# Results for crystals of space group P4_2/mcm: band gap, formation energy and mean nearest-neighbour distance

Entries: 14 crystals of space group P4_2/mcm. Columns: band gap, formation energy and mean nearest-neighbour distance, as calculated with PBEsol in VASP. The mean atomic mass follows directly from the formula and is not a calculated value.

| crystal | band gap (eV) | formation energy (eV/atom) | mean nearest-neighbour distance (Å) | mean atomic mass (u) |
|---|---|---|---|---|
| Sc2O3 | 0.5 | -3.2364 | 2.080 | 27.58 |
| KNbF6 | 5.6 | -3.1846 | 1.993 | 30.75 |
| KSbF6 | 5.0 | -2.5856 | 1.995 | 34.36 |
| ScAl2BiO6 | 2.5 | -2.6544 | 1.963 | 40.39 |
| KTaF6 | 6.4 | -3.2618 | 2.000 | 41.75 |
| Y2O3 | 0.5 | -3.3665 | 2.225 | 45.16 |
| KBiF6 | 3.0 | -2.2118 | 2.091 | 45.26 |
| LaAl2BiO6 | 2.8 | -2.8197 | 2.016 | 49.78 |
| Sb2O3 | 0.0 | -1.1266 | 2.269 | 58.30 |
| SrHf2PbO6 | 3.2 | -3.0812 | 2.176 | 74.78 |
| Bi2O3 | 0.0 | -1.1488 | 2.341 | 93.19 |
| Cs2TiAg2Se4 | 1.2 | -0.9489 | 2.735 | 93.92 |
| ZrWC | 0.0 | 0.0396 | 2.407 | 95.69 |
| Cs2TiAg2Te4 | 0.9 | -0.7179 | 2.930 | 115.54 |

- The formation energy ranges from -3.3665 eV/atom for Y2O3 to 0.0396 eV/atom for ZrWC.
- Crystals with a higher formation energy mostly have a higher mean atomic mass.
- The comparison between KNbF6 and Y2O3 breaks the pattern. The formation energy is -3.1846 eV/atom for KNbF6 and -3.3665 eV/atom for Y2O3, but the mean atomic mass of KNbF6, 30.75 u, is lower than the 45.16 u found for Y2O3.

PBEsol usually gives band gaps below the measured values. These calculations do not show whether all of these crystals can be made, and some exist only on paper.